Crystals that contain oxygen compared by minimum direct gaps

Using VASP at the r2SCAN level, we computed the minimum direct gaps of 9 crystals that contain oxygen. The table collects these results. We did not relax the structures again, since they had already been relaxed with PBE. Unlike the other values, the mean atomic mass needs no calculation beyond the formula.

| crystal | mean atomic mass (u) | minimum direct gap (eV) |
|---|---|---|
| K2WO4 (spinel) | 46.6 | 5.5 |
| ZrSiO4 (F-43m) | 30.6 | 5.4 |
| Y2TaNbO8 (P2) | 48.3 | 4.2 |
| SnSiO4 (P2) | 35.1 | 3.2 |
| BiVO4 (I4_1/amd) | 54.0 | 2.9 |
| TaNb2VO10 (P1) | 41.3 | 1.9 |
| YTlSeO (Pmm2) | 97.1 | 1.7 |
| GePb2O6 (C222) | 64.8 | 1.1 |
| Na5Au3O4 (I4/mmm) | 64.2 | 0.5 |

The minimum direct gap ranges from 0.5 eV for Na5Au3O4 to 5.5 eV for K2WO4. In most cases, the crystal with the larger minimum direct gap has the lower mean atomic mass. The tendency does not hold for K2WO4 and SnSiO4. The minimum direct gap of K2WO4 is larger, 5.5 eV against 3.2 eV, but its mean atomic mass, 46.6 u, is higher than that of SnSiO4, 35.1 u. Not all of these crystals need be possible to make. The calculations do not settle that question, and some entries exist only on paper.